A table of shear modulus and elastic constant C12 for crystals of space group I4/mmm

Consider the 9 crystals of space group I4/mmm in the table below, whose shear modulus and elastic constant C12 have been obtained from SevenNet-l3i5 calculations run in SevenNet. Unlike the other columns, the mean atomic mass needs no calculation of this kind, since it follows from the formula.

```
crystal    shear modulus (GPa)  C12 (GPa)  mean atomic mass (u)
Sc2InN3                    108     104.79                    41
Ni2IrSi6                    25     127.19                    53
Sc2AlN3                    137     103.45                    26
Fe2Ni                       62      90.80                    57
Co4NiGe10                   21      95.02                    68
NbPt8                       53     177.45                   184
Sc2GaN3                    120      85.00                    34
LaCo2C2                     47      83.85                    56
Y2AuO4                      35     159.34                    63
```

As a rule, though not without exceptions, a higher shear modulus goes together with a lower mean atomic mass in this table. NbPt8 and Ni2IrSi6 go against this tendency. NbPt8 has the higher shear modulus (53 GPa against 25 GPa), yet its mean atomic mass is higher: 184 u against 53 u.